Each of the 15 crystals of space group P4/mmm that contain carbon in the table was calculated with PET-OMat-S in UPET, and the table gives the resulting density, elastic constant C12 and elastic constant C33.

| crystal | density (g/cm³) | C12 (GPa) | C33 (GPa) |
|---|---|---|---|
| HfNbC2 | 10.28 | 169.8 | 555.4 |
| TaWCN | 15.11 | 325.7 | 662.6 |
| TiNbC2 | 6.30 | 180.4 | 561.3 |
| TaCrC2 | 10.38 | 188.8 | 547.7 |
| Ti6AlGaC2 | 4.67 | 76.7 | 298.8 |
| Ni2CN | 7.09 | 217.5 | 316.3 |
| Mn6ZnGeC2 | 7.36 | 67.5 | 261.6 |
| Ga3Ni9C | 8.55 | 109.1 | 221.9 |
| Mn6Ga2CN | 7.56 | 83.4 | 305.3 |
| Lu6AlGaC2 | 9.19 | 28.9 | 201.5 |
| TaNbCN | 11.18 | 300.7 | 631.6 |
| Mg6Zn2CN | 3.07 | 39.7 | 123.1 |
| CrMoC2 | 7.37 | 203.1 | 539.5 |
| Ti2Fe4SnC | 7.85 | 146.0 | 262.6 |
| TaMoC2 | 11.53 | 264.5 | 630.1 |

The elastic constant C33 ranges from 123.1 GPa for Mg6Zn2CN to 662.6 GPa for TaWCN. On the whole, elastic constant C12 and elastic constant C33 rise together in this table: where the elastic constant C12 is higher, the elastic constant C33 is mostly higher too. The tendency does not hold for Ni2CN and HfNbC2. Although the elastic constant C12 of Ni2CN is higher (217.5 GPa compared with 169.8 GPa), its elastic constant C33 of 316.3 GPa is lower than the 555.4 GPa of HfNbC2. Likewise, Ga3Ni9C has the higher elastic constant C12 when set against Ti6AlGaC2, at 109.1 GPa versus 76.7 GPa, while its elastic constant C33, at 221.9 GPa, is lower than the 298.8 GPa of Ti6AlGaC2. Of the crystals in the table, 4 contain tantalum. Their mean elastic constant C33 is 618.0 GPa, against 331.6 GPa for the others.